# Lattice parameter a and minimum direct gap of crystals of space group I4_1/a

The table contains 9 crystals of space group I4_1/a. For each crystal it shows the lattice parameter a and minimum direct gap, calculated with r2SCAN+SOC in the unnamed code.

| crystal | a (Å) | minimum direct gap (eV) |
|---|---|---|
| HfGeO4 | 4.8530 | 5.142 |
| ZrHfO4 | 5.0747 | 4.917 |
| BaMoO4 | 5.6160 | 4.498 |
| SrMoO4 | 5.4112 | 4.157 |
| CaMoO4 | 5.2261 | 3.800 |
| MoPbO4 | 5.4526 | 2.989 |
| AgTcO4 | 5.2900 | 1.814 |
| SrWS4 | 6.3737 | 1.501 |
| CaWS4 | 6.2257 | 1.195 |

As a rule of thumb for this table, the larger the minimum direct gap, the smaller the lattice parameter a. Not every pair of crystals follows it. BaMoO4 and AgTcO4 do not follow this tendency. BaMoO4 has the larger minimum direct gap (4.498 eV against 1.814 eV), but its lattice parameter a is larger (5.6160 Å against 5.2900 Å). Of all crystals in the table, SrWS4 has the largest lattice parameter a and HfGeO4 the smallest. The series CaMoO4 5.2261 Å, SrMoO4 5.4112 Å, BaMoO4 5.6160 Å differs in one element only, which moves down a group of the periodic table. Along the series the lattice parameter a increases at every step.